The maximum atomic spin moment and maximum gap near the Fermi level of point defects in crystals that contain silicon as calculated

Here we gather the calculated maximum atomic spin moment and maximum gap near the Fermi level of 9 point defects in crystals that contain silicon. Every value was obtained with WC using GPAW 26.7.0. Before these calculations, the crystal structures had been relaxed with a different method, namely PBE.

```
crystal    crystal structure                                                               defect  max. spin moment of an atom (μB)  max. gap near the Fermi level (eV)
ZrSiO4                 I-4m2  Ta-doped, −3.6% biaxial strain in the (001) plane, cell of 30 atoms                             0.417                                2.99
SiO2                      P1                                           As-doped, cell of 24 atoms                             0.324                                2.58
SnSiO4                  P2_1                                            N-doped, cell of 24 atoms                             0.291                                1.77
Si3N4                 P6_3/m                                            C-doped, cell of 28 atoms                             0.238                                2.43
SiGeN2O                 P2_1                                           Sb-doped, cell of 30 atoms                             0.179                                1.48
HfSi2SnO8              I-4m2                                                                25% B                             0.143                                1.96
Si2GeO6                   C2                                           Al-doped, cell of 36 atoms                             0.118                                4.32
Hf3Si3N8                  R3                           N vacancy (next to 2 Si), cell of 27 atoms                             0.101                                0.68
Si3Ge3N8                  C2                                            B-doped, cell of 28 atoms                             0.043                                2.71
```

Knowing the maximum atomic spin moment of a crystal in this table tells us little about its maximum gap near the Fermi level, since the two are not related in any evident way. The maximum atomic spin moment ranges from 0.043 μB for B-doped Si3Ge3N8 up to 0.417 μB for Ta-doped ZrSiO4, so these two crystals mark the smallest and the largest maximum atomic spin moment in the table.